Band gaps for a set of crystals of space group P-4m2

The following table gathers calculated band gaps for 15 crystals of space group P-4m2. The calculations were performed in GPAW at the PBEsol+D3(BJ) level. The geometries used here are those obtained from an earlier relaxation with r2SCAN. The mean atomic mass depends only on the formula and is therefore not a calculated quantity.

```
crystal  mean atomic mass (u)  band gap (eV)
HgCdTe2                142.05          0.000
In2BiAs                128.39          0.000
Ga2BiSb                117.55          0.000
In2SbAs                106.58          0.000
Ga2BiAs                105.84          0.000
AlAgTe2                 97.51          0.531
Cd2SeS                  83.96          0.617
In2AsP                  83.88          0.000
AlAgSe2                 73.20          0.688
BeCdSe2                 69.84          1.384
GaInP2                  61.62          0.867
AlAgS2                  49.74          1.438
SiGe2C                  46.34          0.000
Si3SnO8                 27.58          3.623
Si3GeO8                 23.74          4.905
```

There is a general tendency for the mean atomic mass to be lower in those crystals whose band gap is larger. Compare Cd2SeS with SiGe2C: the band gap is larger for Cd2SeS (0.617 eV, against 0.000 eV), whereas the mean atomic mass is higher (83.96 u, against 46.34 u). Averaged over the 3 crystals that contain silicon, the band gap is 2.843 eV, compared with 0.460 eV for the others.